## Calculated minimum direct gaps of crystals of space group C2/m

Calculations with HSE06 in VASP 6.6.1 supply the minimum direct gaps of 19 crystals of space group C2/m, and these values make up the table below. It should be mentioned that the crystal structures had been relaxed with PBE+D3(BJ) before these values were calculated. The mean atomic mass is given for reference. It is determined by the formula rather than by the calculations.

| crystal | minimum direct gap (eV) | mean atomic mass (u) |
|---|---|---|
| Sb2As2Te3S3 | 0.515 | 87.2 |
| HfSeS | 1.128 | 96.5 |
| AlCuI4 | 1.827 | 99.7 |
| LiBiCl4 | 3.994 | 59.6 |
| WMoS4 | 2.161 | 68.0 |
| Hg6Si2O7 | 2.702 | 91.4 |
| ZnPTe3 | 1.031 | 95.8 |
| BiI | 1.051 | 167.9 |
| As2Se3 | 1.112 | 77.4 |
| Mg2BrCl3 | 6.487 | 39.1 |
| MgCdCl4 | 5.544 | 46.4 |
| Bi4Te4SeS | 0.435 | 145.7 |
| As2Te3 | 0.796 | 106.5 |
| ZrHfS4 | 1.509 | 66.3 |
| NiPS3 | 2.959 | 37.2 |
| AgBiCl4 | 2.906 | 76.4 |
| SbBr3 | 2.847 | 90.4 |
| HfSn4S10 | 1.901 | 64.9 |
| Li2P3 | 1.499 | 21.4 |

The mean atomic mass and the minimum direct gap tend to move in opposite directions: where the mean atomic mass is higher, the minimum direct gap is mostly smaller. The tendency does not hold in every case. Compare AgBiCl4 and Li2P3: the former has the higher mean atomic mass (76.4 u against 21.4 u), but its minimum direct gap is larger (2.906 eV against 1.499 eV). For the 4 crystals that contain chlorine, the mean minimum direct gap amounts to 4.733 eV, compared with 1.565 eV for the remainder of the table.